### Calculated net spin moment per atom and formation energy for crystals that contain manganese

The table lists the net spin moment per atom and formation energy of 10 crystals that contain manganese, calculated with PBEsol in VASP. The mean atomic mass is not a calculated result but follows from the formula.

```
crystal,structure,net moment per atom (μB),formation energy (eV/atom),mean atomic mass (u)
NaMnAs,P4/nmm,0.000,-0.366,51
TaMnSi,P-62m,0.208,-0.609,88
MnNiB2P2,Pm,0.312,-0.103,33
K6MnO4,P6_3mc,0.454,-1.211,32
HfMnSi,Pnma,0.476,-0.741,87
LaMn4Zn8,I4/mmm,0.779,0.015,68
LaScMn2O6,P-3m1,0.800,-2.577,39
NaMn4O8,R-3m,0.846,-1.806,29
Mn4CdP4S,I4/mmm,1.182,0.013,49
Mn3HgTe2SeS,P3m1,1.847,-0.078,91
```

The net spin moment per atom ranges from 0.000 μB for NaMnAs to 1.847 μB for Mn3HgTe2SeS. In this table, the formation energy and the net spin moment per atom show no clear relation. Calculations of this kind do not show whether all of these crystals can be made, and some exist only on paper.